The lattice parameter a and effective hole mass of 9 crystals of space group P3m1 were calculated with PBE+D3(BJ) in GPAW 26.7.0 and are tabulated below.

```
crystal,a (Å),hole mass (mₑ)
ZrHfSeS3,3.645,0.3
Ga2SeS,3.694,0.3
Al2Tl2Se3S,3.868,0.2
Mo2SeS3,3.179,0.8
PtSnS4,3.607,1.0
CdPbI4,4.365,1.0
CuSbPCl,3.725,0.6
WMoTeSeS2,3.264,0.9
LiAuIBr,4.308,0.7
```

CdPbI4 has the largest lattice parameter a in the table, at 4.365 Å, and Mo2SeS3 the smallest, at 3.179 Å. Effective hole mass and lattice parameter a are not clearly related in these crystals. For the 6 crystals that contain sulfur, the mean lattice parameter a is 3.543 Å, against 4.133 Å for the others.